## Point defects in crystals that contain lithium and their calculated density of states near the Fermi level and outward shift of the neighbours

What follows is a table of 7 point defects in crystals that contain lithium together with their density of states near the Fermi level and outward shift of the neighbours, each value calculated with PBE in SIESTA.

```
crystal,crystal structure,defect,DOS within 0.4 eV of the Fermi level (states/eV per atom),mean outward shift of neighbours (Å)
Li15Si4,I-43d,"Si vacancy, cell of 37 atoms",0.2,0.1
NaLiSc2Te4,P4/mmm,"Te vacancy (next to 2 Li and 4 Sc), cell of 31 atoms",0.2,0.2
Li7Sn2,Cmmm,"Li-on-Sn antisite (next to 13 Li and 1 Sn), cell of 36 atoms",0.2,0.1
Li2Si,R-3m,"Si-on-Li antisite (11-fold site), cell of 24 atoms",0.3,0.0
LiHg,CsCl type,"Hg vacancy, cell of 31 atoms",0.3,-0.1
LiAl2Ir,Heusler,"Ir vacancy, cell of 31 atoms",0.4,0.1
Li,bcc,"Li vacancy, cell of 31 atoms",0.5,-0.2
```

Comparing the columns shows that a smaller outward shift of the neighbours mostly accompanies a higher density of states near the Fermi level, even if the pattern has exceptions. The comparison between the Ir vacancy in LiAl2Ir and the Si-on-Li antisite in Li2Si departs from this pattern, since the Ir vacancy in LiAl2Ir has the higher density of states near the Fermi level, 0.4 states/eV per atom against 0.3 states/eV per atom, while its outward shift of the neighbours is larger, 0.1 Å against 0.0 Å. Among all entries, the Te vacancy in NaLiSc2Te4 shows the largest outward shift of the neighbours and the Li vacancy in Li the smallest outward shift of the neighbours, with values of 0.2 Å and -0.2 Å respectively.